# Density and volume per atom of crystals that contain lanthanum

In the table that follows, each of 7 crystals that contain lanthanum is listed with its density and volume per atom, as calculated in GPAW 26.7.0 with LDA.

| crystal | structure | density (g/cm³) | volume per atom (Å³) |
|---|---|---|---|
| LaP | rock salt | 5.380 | 26.2 |
| LaSn3 | Cu3Au type | 7.986 | 25.7 |
| LaHg2 | P6/mmm | 12.200 | 24.5 |
| LaGa3Ag | I-4m2 | 7.844 | 19.3 |
| LaPt2 | cubic Laves | 15.439 | 19.0 |
| LaNi2 | cubic Laves | 9.286 | 15.3 |
| LaYH6O6 | P-6 | 4.468 | 8.8 |

The volume per atom ranges from 8.8 Å³ for LaYH6O6 up to 26.2 Å³ for LaP. Sorting the crystals by density leaves the volume per atom scattered, so within this table the two are not clearly related. Dividing the mean atomic mass, in u, by the volume per atom, in Å³, and multiplying by 1.6605 gives the density in g/cm³.